The 14 crystals that contain oxygen in the table are listed with their band gaps. These were obtained from calculations with AM05 in SIESTA 5.4.2. The structures used here are those relaxed with PBEsol. The column of mean atomic mass is derived from the formula and is not a result of the calculations. Calculations of this kind do not show whether all of these crystals can be made. Some of them exist only on paper.

| crystal | structure | band gap (eV) | mean atomic mass (u) |
|---|---|---|---|
| Lu2ZnO4 | I4/mmm | 0.744 | 68 |
| La2CuO4 | I4/mmm | 0.000 | 58 |
| Sn3PbO8 | Immm | 0.000 | 58 |
| CsNbWO6 | Imma | 2.709 | 56 |
| ZrHf2GeO8 | Pmm2 | 1.060 | 54 |
| ZrHf2TiO8 | Pmm2 | 2.309 | 52 |
| Ba3ZrTi2O9 | P4mm | 1.787 | 50 |
| TaVO4 | P-4m2 | 0.000 | 49 |
| TaAlO4 | Pbcn | 3.210 | 45 |
| Sr2TiNbO6 | P4/mmm | 0.000 | 41 |
| Ca2ZrRuO6 | P4/mmm | 0.000 | 37 |
| LaScAl2O6 | Fm-3m | 1.800 | 33 |
| Fe3O4 | Fd-3m | 0.000 | 33 |
| TiSiO4 | P2 | 3.969 | 23 |

No clear connection between the mean atomic mass and the band gap can be seen here.